Table of effective hole mass and band gap for crystals that contain gallium

The values in the following table are effective hole mass and band gap for 8 crystals that contain gallium, all computed with PBEsol in VASP.

```
crystal	structure	hole mass (mₑ)	band gap (eV)
ScAlGa2O6	R-3	2.4	3.7
Al6GaBN8	F-43m	0.6	3.1
GaAl3N4	C2/m	0.5	2.7
AlGaB3N5	R3m	1.0	2.3
Sc6Al3GaIn2N12	P-1	0.7	1.3
Ga3InN4	I-42m	0.3	1.0
Al3GaGeSb2Te	Cm	0.2	0.6
Ga3In3AsP5	Cm	0.1	0.4
```

There is a tendency for effective hole mass and band gap to go up together, with some exceptions. The tendency does not hold for AlGaB3N5 and Al6GaBN8. Although AlGaB3N5 has the larger effective hole mass, 1.0 mₑ compared with 0.6 mₑ, its band gap of 2.3 eV is smaller than the 3.1 eV of Al6GaBN8. ScAlGa2O6 has the largest band gap here, at 3.7 eV, and Ga3In3AsP5 the smallest, at 0.4 eV.